Computed electron affinity, minimum direct gap and ionisation energy across films that contain nitrogen

The following table gives electron affinity, minimum direct gap and ionisation energy for each of 9 films that contain nitrogen, as calculated at the WC level in SIESTA 5.4.2. These calculations start from structures that had previously been relaxed with PBEsol.

| crystal | crystal structure | film | electron affinity (eV) | minimum direct gap (eV) | ionisation energy (eV) |
|---|---|---|---|---|---|
| Al5GaN6(10-10) | P31m | 9.4 Å | 3.0 | 2.90 | 5.87 |
| SiGeN2O(001) | P2_1 | 4.8 Å | 3.9 | 2.89 | 6.47 |
| AlB2N3(100) | I-4m2 | 6.8 Å | 4.0 | 1.42 | 5.44 |
| GaN(11-20) | wurtzite | 4.8 Å | 4.2 | 1.36 | 5.57 |
| ScAlN2(11-20) | R-3m | 9.1 Å | 2.8 | 1.33 | 3.59 |
| AlGaPN(11-20) | P3m1 | 5.2 Å | 4.3 | 1.26 | 5.30 |
| LaTaN2O(110) | Fmmm | 8.4 Å | 3.5 | 1.09 | 4.55 |
| CdSiN2(11-20) | R3m | 4.7 Å | 4.5 | 0.93 | 5.08 |
| Sc3Al2N5(010) | Immm | 8.8 Å | 3.0 | 0.73 | 3.75 |

The ionisation energy and the minimum direct gap tend to rise together: a higher ionisation energy usually comes with a larger minimum direct gap. An exception is found in CdSiN2(11-20) and ScAlN2(11-20). The ionisation energy is 5.08 eV for CdSiN2(11-20) and 3.59 eV for ScAlN2(11-20), so CdSiN2(11-20) has the higher ionisation energy, while its minimum direct gap, 0.93 eV, is smaller than that of ScAlN2(11-20), 1.33 eV. Of all entries, Sc3Al2N5(010) shows the smallest minimum direct gap, 0.73 eV, and Al5GaN6(10-10) the largest, 2.90 eV.